**Crystals that contain tin: longitudinal speed of sound, elastic constant C44 and formation energy**

For 19 crystals that contain tin the table gives longitudinal speed of sound, elastic constant C44 and formation energy. The numbers were calculated with PBE, run in Quantum ESPRESSO 7.5.

```
crystal           structure  longitudinal speed of sound (km/s)  C44 (GPa)  formation energy (eV/atom)
HfSi2SnO8             I-4m2                               7.289       91.0                     −2.6163
KAgSnF6               F-43m                               3.545        4.5                     −2.2642
SnSiO4                F-43m                               7.225       34.2                     −1.9290
TiSnPb2O6              P4mm                               3.807       18.1                     −1.8373
Sr3SnO                Pm-3m                               4.383       39.0                     −1.5117
GeSnO4                F-43m                               6.412       29.1                     −1.3294
SnO2                 P3_121                               2.322        7.8                     −1.2644
CsRbSnI6              F-43m                               1.688        4.7                     −1.0353
GeSnO3     cubic perovskite                               6.478       59.1                     −0.9241
CuSnPF               P4/mmm                               4.586       20.4                     −0.6624
LaSn3            Cu3Au type                               3.521       34.9                     −0.5695
SnS               rock salt                               4.408       20.3                     −0.4192
PtSn3S8                R-3m                               4.007       25.2                     −0.3848
Li2SnN2               P-3m1                               6.622       87.1                     −0.2560
Si5SnC6                P31m                              10.072      132.8                     −0.0627
Si5SnC6                P3m1                               9.961      128.0                      0.0032
Si9Sn                   I-4                               7.406       67.6                      0.0451
SiSn                  P-6m2                               4.891       27.3                      0.1460
SiSnC2                I-42d                               7.857      166.5                      0.2798
```

Looking at longitudinal speed of sound, the range runs from 1.688 km/s for CsRbSnI6 up to 10.072 km/s for Si5SnC6 (P31m). A higher elastic constant C44 usually comes with a higher longitudinal speed of sound here, with some exceptions. Take LaSn3 and CuSnPF: the elastic constant C44 is higher for LaSn3 (34.9 GPa against 20.4 GPa), but the longitudinal speed of sound is lower (3.521 km/s against 4.586 km/s). A further case that does not fit is Sr3SnO against GeSnO4. Here Sr3SnO has the higher elastic constant C44, 39.0 GPa to 29.1 GPa, but its longitudinal speed of sound is lower, 4.383 km/s to 6.412 km/s. Split the table: the 3 crystals that contain carbon average 9.297 km/s in longitudinal speed of sound, the remaining ones 4.912 km/s.